Maximum zone-centre phonon frequency without LO shift, elastic constant C33 and longitudinal speed of sound for a set of crystals that contain potassium

For 17 crystals that contain potassium, the maximum zone-centre phonon frequency without LO shift, elastic constant C33 and longitudinal speed of sound were calculated with PET-MAD-S 1.6 using UPET, and the results are collected in the following table.

| crystal | max. phonon at Γ, no LO shift (cm⁻¹) | C33 (GPa) | longitudinal speed of sound (km/s) |
|---|---|---|---|
| CsKICl (R3m) | 128.56 | 21.4 | 2.64 |
| KTlBr2 (P-3m1) | 131.07 | 29.6 | 2.39 |
| KAgI2 (P-3m1) | 136.42 | 38.8 | 2.56 |
| KSnBi (P6_3mc) | 141.91 | 31.3 | 2.64 |
| K2AgBr3 (P-3m1) | 162.32 | 30.5 | 2.92 |
| K2MgI4 (I4/mmm) | 184.65 | 26.4 | 2.60 |
| CsKClF (P4/mmm) | 208.59 | 54.8 | 3.27 |
| KSnP (P6_3mc) | 304.51 | 48.0 | 4.02 |
| K2Mg2SbP (P4mm) | 306.49 | 43.5 | 4.46 |
| K6NbAsSe8 (R3) | 324.84 | 28.0 | 2.72 |
| K4ZnAs2 (R-3m) | 334.27 | 42.5 | 3.49 |
| KMg2GaS4 (I-42m) | 354.05 | 33.1 | 5.03 |
| K2Na3F5 (I4/mmm) | 367.57 | 92.2 | 5.20 |
| KLuF4 (R-3m) | 463.66 | 85.7 | 4.37 |
| KClF2 (R-3m) | 480.24 | 77.0 | 3.80 |
| KGaF4 (I-4m2) | 626.49 | 38.9 | 3.86 |
| KAlF4 (I-4m2) | 786.93 | 35.9 | 4.01 |

- Among these crystals, the highest elastic constant C33 belongs to K2Na3F5 (92.2 GPa) and the lowest elastic constant C33 to CsKICl (21.4 GPa).
- A tendency can be seen for the longitudinal speed of sound to be higher in crystals whose elastic constant C33 is higher.
- Against this trend, CsKClF has a higher elastic constant C33 than KMg2GaS4 (54.8 GPa and 33.1 GPa), but a longitudinal speed of sound that is lower, 3.27 km/s as opposed to 5.03 km/s.
- Averaged over the 6 crystals that contain fluorine, the elastic constant C33 is 64.1 GPa. For the remaining crystals the mean is 33.9 GPa.